### Crystals that contain carbon: density of states near the Fermi level, density and volume per atom

With LDA in GPAW, the density of states near the Fermi level, density and volume per atom were calculated for 10 crystals that contain carbon. The table collects the results. Mean atomic masses are derived from the formulas and do not come from the calculations.

| crystal | structure | DOS within 0.2 eV of the Fermi level (states/eV per atom) | density (g/cm³) | mean atomic mass (u) | volume per atom (Å³) |
|---|---|---|---|---|---|
| SnC | R-3m | 0.128 | 6.82 | 65.4 | 15.910 |
| Si3Ge2C | P3m1 | 0.140 | 3.92 | 40.3 | 17.047 |
| Ge2PbC3 | P3m1 | 0.157 | 7.74 | 64.7 | 13.896 |
| HfNb2MoC4 | C2/m | 0.407 | 9.75 | 63.5 | 10.817 |
| GeC | rock salt | 0.416 | 7.02 | 42.3 | 10.012 |
| GePbCS | P3m1 | 0.468 | 7.45 | 81.0 | 18.039 |
| WC | zinc blende | 0.468 | 13.16 | 97.9 | 12.353 |
| NbVCN | P3m1 | 0.490 | 7.49 | 42.5 | 9.418 |
| TaCrC2 | R-3m | 0.727 | 11.31 | 64.2 | 9.434 |
| HfTaC | P3m1 | 0.924 | 14.37 | 123.8 | 14.309 |

Across the table, a higher density of states near the Fermi level is mostly found in crystals whose density is higher. One exception is HfNb2MoC4: its density is higher than that of GePbCS (9.75 g/cm³ against 7.45 g/cm³), yet its density of states near the Fermi level is lower, at 0.407 states/eV per atom against 0.468 states/eV per atom. Ge2PbC3 and GeC form a further exception. The density of Ge2PbC3, 7.74 g/cm³, is higher than the 7.02 g/cm³ of GeC, whereas the density of states near the Fermi level of Ge2PbC3, 0.157 states/eV per atom, is lower than the 0.416 states/eV per atom of GeC. The 4 crystals that contain germanium have a mean density of states near the Fermi level of 0.295 states/eV per atom. For the others, the mean is 0.524 states/eV per atom.